### Table of surface energy and mean nearest-neighbour distance for films with (11-20) faces

Calculated values of the surface energy and mean nearest-neighbour distance for 10 films with (11-20) faces are collected in the table. The calculations used PET-OMAD-S in UPET 0.3.1.

```json
[
  {"crystal": "Al4AuPd(11-20)", "crystal structure": "R-3m", "film": "8.5 Å", "surface energy (J/m²)": 1.3, "mean nearest-neighbour distance (Å)": 2.5145},
  {"crystal": "Ba2ScTaS6(11-20)", "crystal structure": "R-3", "film": "7.1 Å", "surface energy (J/m²)": 0.5, "mean nearest-neighbour distance (Å)": 2.4780},
  {"crystal": "YSc2(11-20)", "crystal structure": "R-3m", "film": "5.0 Å", "surface energy (J/m²)": 1.1, "mean nearest-neighbour distance (Å)": 3.0752},
  {"crystal": "WSiC2(11-20)", "crystal structure": "R3m", "film": "7.8 Å", "surface energy (J/m²)": 2.2, "mean nearest-neighbour distance (Å)": 1.8832},
  {"crystal": "CuIr(11-20)", "crystal structure": "R-3m", "film": "6.7 Å", "surface energy (J/m²)": 2.6, "mean nearest-neighbour distance (Å)": 2.5366},
  {"crystal": "In2PN(11-20)", "crystal structure": "P3m1", "film": "3.9 Å", "surface energy (J/m²)": 0.5, "mean nearest-neighbour distance (Å)": 2.1517},
  {"crystal": "Sc2CuGeN4(11-20)", "crystal structure": "P-6m2", "film": "6.8 Å", "surface energy (J/m²)": 0.8, "mean nearest-neighbour distance (Å)": 1.9031},
  {"crystal": "Al3As2P(11-20)", "crystal structure": "P3m1", "film": "5.9 Å", "surface energy (J/m²)": 0.9, "mean nearest-neighbour distance (Å)": 2.3916},
  {"crystal": "Cd2SeS(11-20)", "crystal structure": "R-3m", "film": "4.0 Å", "surface energy (J/m²)": 0.4, "mean nearest-neighbour distance (Å)": 2.5088},
  {"crystal": "Zr4CN3(11-20)", "crystal structure": "R-3m", "film": "6.5 Å", "surface energy (J/m²)": 3.0, "mean nearest-neighbour distance (Å)": 2.1391}
]
```

- Looking at the mean nearest-neighbour distance column, the largest value belongs to YSc2(11-20) (3.0752 Å) and the smallest to WSiC2(11-20) (1.8832 Å).
- Comparing the mean nearest-neighbour distance with the surface energy does not reveal any clear pattern here.
- The mean nearest-neighbour distance of Al4AuPd(11-20) (2.5145 Å) is close to that of CuIr(11-20) (2.5366 Å). Their surface energy, however, differs clearly: 1.3 J/m² for Al4AuPd(11-20), 2.6 J/m² for CuIr(11-20).